The table below covers 6 crystals of space group P4/nmm. Its columns give the mean nearest-neighbour distance and minimum direct gap. None of these values was measured. They come from vdW-DF-C09 calculations in SIESTA 5.4.2. The mean atomic mass is not a calculated result. It follows from the formula.

| crystal | mean nearest-neighbour distance (Å) | minimum direct gap (eV) | mean atomic mass (u) |
|---|---|---|---|
| WO3 | 1.839 | 0.4 | 58 |
| SrPbF4 | 2.350 | 4.1 | 62 |
| YIO | 2.603 | 3.6 | 77 |
| SrClF | 2.655 | 6.2 | 47 |
| SrBrF | 2.718 | 5.4 | 62 |
| SrIF | 2.783 | 4.2 | 78 |

Compare the minimum direct gap with the mean nearest-neighbour distance. On the whole, a larger minimum direct gap comes with a larger mean nearest-neighbour distance. The tendency does not always hold. For SrClF the minimum direct gap is 6.2 eV, for SrIF it is 4.2 eV. The mean nearest-neighbour distance of SrClF is 2.655 Å, which is smaller than the 2.783 Å of SrIF. SrIF has the largest mean nearest-neighbour distance in the table, at 2.783 Å. WO3 has the smallest mean nearest-neighbour distance, at 1.839 Å.